## Table of change in volume per atom and distance to the site's neighbours for point defects in crystals that contain phosphorus

The table lists the change in volume per atom and distance to the site's neighbours of 13 point defects in crystals that contain phosphorus, calculated with PBE in Quantum ESPRESSO 7.5.

```
crystal     crystal structure                      defect  change in volume (%)  mean distance to neighbours (Å)
Mo3PC2                    R32  Te-doped, cell of 24 atoms                 6.988                             2.57
Ga5Sb4P                   R3m                      20% Ge                 2.594                             2.74
Al3Ga3AsP5                 P1  Pb-doped, cell of 36 atoms                 2.540                             2.70
Al3In3P2N4               P3m1                    11.1% Ge                 1.406                             2.50
AlGa5P2N4                P3m1                     8.33% O                 1.366                             2.13
In6PN5                     Cm  Pb-doped, cell of 36 atoms                 1.204                             2.37
AlGaPN                    R3m  Ge-doped, cell of 28 atoms                 1.022                             1.93
AlGaInP3                 P3m1  Si-doped, cell of 24 atoms                 0.417                             2.51
Al2Ga2P3N                  Pm                     16.7% S                 0.345                             2.42
In6SbAs4P                  R3  Ge-doped, cell of 24 atoms                 0.113                             2.65
Au2PbP2                  Cmcm                    16.7% Al                -1.380                             3.13
GaIn2As2P                P3m1  Si-doped, cell of 24 atoms                -1.722                             2.40
Ti2PBr                  P-6m2                       25% S                -3.059                             2.61
```

The distance to the site's neighbours does not follow the change in volume per atom in any clear way here. The change in volume per atom of Te-doped Mo3PC2, 6.988 %, is the largest in the table, and that of Ti2PBr with 25% S, -3.059 %, is the smallest.